For 7 crystals of space group R3m that contain tellurium, we calculated the shear modulus, volume per atom, bulk modulus and density with Stillinger-Weber in LAMMPS, and the results are gathered in the table below.

```
crystal,shear modulus (GPa),volume per atom (Å³),bulk modulus (GPa),density (g/cm³)
Cd5Te4Se,21.5,32.665,45,5.85
Hg5Te4Se,15.1,32.531,44,8.13
Hg4Te3Se,15.2,32.244,44,8.14
Cd3HgTe3S,21.2,31.472,47,6.28
Zn5Te4Se,24.3,27.195,61,5.59
Zn4CdTeS4,37.5,22.631,97,4.62
Zn2Cd3Te5,20.3,31.573,47,5.82
```

Crystals with a higher bulk modulus mostly have a smaller volume per atom, although this is a tendency rather than a strict rule. Compare Cd5Te4Se with Hg4Te3Se. Although the bulk modulus of Cd5Te4Se (45 GPa) is higher than that of Hg4Te3Se (44 GPa), the volume per atom of Cd5Te4Se (32.665 Å³) is larger than that of Hg4Te3Se (32.244 Å³). Cd5Te4Se has the largest volume per atom of the table, 32.665 Å³. At the other end is Zn4CdTeS4, with 22.631 Å³.